## Mean nearest-neighbour distance and lattice parameter c in crystals of the NiAs type that contain tellurium, computed values

Using SIESTA with PBE, mean nearest-neighbour distance and lattice parameter c were calculated for 12 crystals of the NiAs type that contain tellurium. The table gives the results.

| crystal | mean nearest-neighbour distance (Å) | c (Å) |
|---|---|---|
| CdTe | 3.09 | 7.1764 |
| ZnTe | 2.92 | 6.7253 |
| ScTe | 2.96 | 6.9974 |
| MnTe | 2.90 | 6.5599 |
| PdTe | 2.84 | 5.7574 |
| CrTe | 2.85 | 6.0827 |
| YTe | 3.11 | 7.7263 |
| NiTe | 2.68 | 5.3324 |
| LaTe | 3.29 | 8.2240 |
| CoTe | 2.64 | 5.3522 |
| LuTe | 3.05 | 7.7654 |
| BeTe | 2.70 | 6.1062 |

At 3.29 Å, the mean nearest-neighbour distance of LaTe is the largest in the set, while CoTe sits at the bottom with 2.64 Å. Sorting by lattice parameter c puts the crystals roughly, but not strictly, in order of rising mean nearest-neighbour distance.

Compare CoTe with NiTe. The lattice parameter c of CoTe is 5.3522 Å, that of NiTe 5.3324 Å, and yet the mean nearest-neighbour distance of CoTe (2.64 Å) is smaller than that of NiTe (2.68 Å). Down one group of the periodic table the mean nearest-neighbour distance goes up step by step: ScTe 2.96 Å, YTe 3.11 Å, LaTe 3.29 Å.